# Calculated electron affinity, band gap and ionisation energy of films that contain oxygen

Calculations with PBEsol in Quantum ESPRESSO were made for 7 films that contain oxygen, and the electron affinity, band gap and ionisation energy obtained from them are listed below.

| crystal | crystal structure | film | electron affinity (eV) | band gap (eV) | ionisation energy (eV) |
|---|---|---|---|---|---|
| MgO(001) | – | 8 Å, Mg at the surface | 1.65 | 3.640 | 5.3 |
| ScGaO3(100) | C2/m | 12.5 Å | 2.97 | 3.556 | 6.5 |
| GaSiO3(11-20) | P-31m | 9.4 Å | 4.11 | 3.288 | 7.4 |
| Ba3MoO6(010) | C2/m | 6.0 Å | 1.71 | 2.655 | 4.4 |
| TiSiO4(100) | C2/m | 8.9 Å | 4.36 | 1.457 | 5.8 |
| InHO2(100) | Pmn2_1 | 4.9 Å | 4.57 | 1.557 | 6.1 |
| Ta2O5(001) | C2/c | 5.4 Å | 4.86 | 2.657 | 7.5 |

Of all the crystals listed, Ta2O5(001) had the largest electron affinity and MgO(001) the smallest. The electron affinity and the ionisation energy went largely together: a larger electron affinity usually came with a higher ionisation energy. This did not hold for TiSiO4(100) and ScGaO3(100). The electron affinity of TiSiO4(100) was larger (4.36 eV against 2.97 eV), while its ionisation energy was lower (5.8 eV against 6.5 eV). Similarly, InHO2(100) showed a larger electron affinity than GaSiO3(11-20) (4.57 eV and 4.11 eV, respectively) and nevertheless an ionisation energy that was lower (6.1 eV and 7.4 eV).